### Calculated work function and mean nearest-neighbour distance, films with (10-10) faces

Below are work function and mean nearest-neighbour distance for 16 films with (10-10) faces. All numbers come from our own PBEsol calculations in VASP.

| crystal | crystal structure | film | work function (eV) | mean nearest-neighbour distance (Å) |
|---|---|---|---|---|
| ZrV2N3(10-10) | P-3m1 | 10.4 Å | 4.338 | 1.98 |
| TiC(10-10) | P6_3/mmc | 9.3 Å | 3.739 | 2.04 |
| Al2PN(10-10) | R-3m | 4.5 Å | 4.418 | 2.06 |
| NbN(10-10) | NiAs type | 12.8 Å | 3.664 | 2.16 |
| ZrTa2N3(10-10) | – | 8 Å, Zr at the surface | 3.599 | 2.16 |
| TaN(10-10) | NiAs type | 10.0 Å | 4.409 | 2.17 |
| TaCo2(10-10) | P6_3/mmc | 8.1 Å | 4.393 | 2.41 |
| CoPd(10-10) | R-3m | 4.6 Å | 4.846 | 2.41 |
| ZnNiGeSn(10-10) | – | 7 Å, Ge at the surface | 4.459 | 2.45 |
| HfNi2Sb(10-10) | P6_3/mmc | 10.8 Å | 3.901 | 2.48 |
| CoRh(10-10) | NiAs type | 6.8 Å | 5.000 | 2.49 |
| NiCuSb2(10-10) | P-3m1 | 10.5 Å | 4.487 | 2.52 |
| Mg2PtSi(10-10) | – | 7 Å, Mg at the surface | 3.710 | 2.54 |
| PtSn(10-10) | NiAs type | 7.1 Å | 4.365 | 2.68 |
| Ag(10-10) | P6_3/mmc | 9.9 Å | 4.492 | 2.83 |
| Sc(10-10) | hcp | 5.7 Å | 3.496 | 3.03 |

The mean nearest-neighbour distance does not follow the work function in any clear way here. Averaged over the 3 crystals that contain cobalt, the work function is 4.746 eV, against 4.083 eV for the rest.